### Calculated elastic constant C33, longitudinal speed of sound and band gap of crystals of three elements

Table 1 lists the elastic constant C33, longitudinal speed of sound and band gap of 12 crystals of three elements. I calculated all values with r2SCAN in VASP 6.6.1.

```
crystal,structure,C33 (GPa),longitudinal speed of sound (km/s),band gap (eV)
Sc4InN5,I4/m,374.1,8.79,1.3
TaV2N3,R32,921.4,8.51,0.0
Y3GaN4,R-3m,343.0,6.62,1.1
Al2InP3,P3m1,164.3,6.60,1.6
YAgSi,P-62m,169.9,5.29,0.0
BaAlGe,P-6m2,75.8,4.61,0.0
BaGeF6,R-3m,130.8,4.51,6.9
BaAlSn,P-6m2,59.2,4.13,0.0
In6SbAs5,P3m1,103.8,4.03,0.0
ThSbTe,P4/nmm,122.2,3.71,0.0
In2BiP,P-4m2,71.0,3.54,0.0
Cd2HgTe3,P3m1,66.5,3.05,0.4
```

As a rule, though not without exception, a crystal with a higher elastic constant C33 also has a higher longitudinal speed of sound here. This does not hold for ThSbTe and BaAlGe. Although ThSbTe has the higher elastic constant C33 (122.2 GPa against 75.8 GPa), its longitudinal speed of sound (3.71 km/s) is lower than that of BaAlGe (4.61 km/s). At 8.79 km/s, the longitudinal speed of sound of Sc4InN5 is the highest in the table. The lowest longitudinal speed of sound, 3.05 km/s, belongs to Cd2HgTe3. Averaged over the 3 crystals that contain nitrogen, the longitudinal speed of sound is 7.97 km/s. For the other crystals the mean is 4.39 km/s.